## Exercise on crystals that contain tantalum: Drude plasma energy and mean nearest-neighbour distance

We start from 12 crystals that contain tantalum. For each of them the table gives the Drude plasma energy and mean nearest-neighbour distance, calculated at the PBEsol level with the unnamed code.

| crystal | structure | Drude plasma energy (eV) | mean nearest-neighbour distance (Å) |
|---|---|---|---|
| TaNbMo2 | Cmm2 | 7.35 | 2.70 |
| HfTaCN | R3m | 7.00 | 2.22 |
| HfTaNbC3 | Imm2 | 6.30 | 2.23 |
| TaAl3 | P4/mmm | 5.70 | 2.78 |
| TiTa2Ru3 | P4/mmm | 5.55 | 2.68 |
| TaGe | P6_3/mmc | 4.79 | 2.53 |
| TaWGe | P4/nmm | 4.30 | 2.63 |
| TaW2CN2 | Amm2 | 4.27 | 2.18 |
| TaGe | Cmcm | 4.24 | 2.58 |
| TiTa3C2 | P3m1 | 3.23 | 2.16 |
| HfTaNb2C2 | P3m1 | 3.10 | 2.19 |
| Ta2RuCN2 | Pm | 2.91 | 2.02 |

Of the crystals in the table, TaNbMo2 has the highest Drude plasma energy, 7.35 eV, and Ta2RuCN2 has the lowest, 2.91 eV. Compare the Drude plasma energy with the mean nearest-neighbour distance: where one is higher, the other is usually larger too. HfTaCN and TaWGe go against this. The Drude plasma energy is higher for HfTaCN (7.00 eV) than for TaWGe (4.30 eV), whereas the mean nearest-neighbour distance of HfTaCN, 2.22 Å, is smaller than that of TaWGe, 2.63 Å. Compare also HfTaNbC3 with TiTa2Ru3. With 6.30 eV against 5.55 eV, HfTaNbC3 has the higher Drude plasma energy, while its mean nearest-neighbour distance is smaller: 2.23 Å for HfTaNbC3 and 2.68 Å for TiTa2Ru3.

A calculation like this cannot show that a crystal can be made, and some of the crystals listed have so far existed only on paper.